**Maximum atomic spin moment and change in volume per atom in a set of point defects in crystals that contain manganese**

For 9 point defects in crystals that contain manganese, the maximum atomic spin moment and change in volume per atom were calculated with PBE using VASP, and the results are given below.

```
crystal	crystal structure	defect	max. spin moment of an atom (μB)	change in volume (%)
CsMnI3	P6_3/mmc	K-doped, cell of 30 atoms	4.32	-1.1
TiMnO3	R-3	V-doped, cell of 40 atoms	4.30	-0.6
CsMn2P2	I4/mmm	10% Cu	2.21	-0.2
MnB2	P6/mmm	Ni-doped, cell of 24 atoms	2.37	0.0
MnCo4Ni3	P-4m2	16.7% Cu	3.04	0.5
MnPt3	Cu3Au type	Ag-doped, cell of 32 atoms	3.77	0.6
MnS	rock salt	Se-doped, cell of 32 atoms	4.17	1.1
V2Mn2O7	C2/m	In-doped, cell of 33 atoms	4.24	1.4
Mn2P	P-62m	16.7% As	2.88	2.7
```

K-doped CsMnI3 has the largest maximum atomic spin moment in the table, 4.32 μB, and CsMn2P2 with 10% Cu has the smallest, 2.21 μB. For these crystals, knowing the change in volume per atom says little about the maximum atomic spin moment.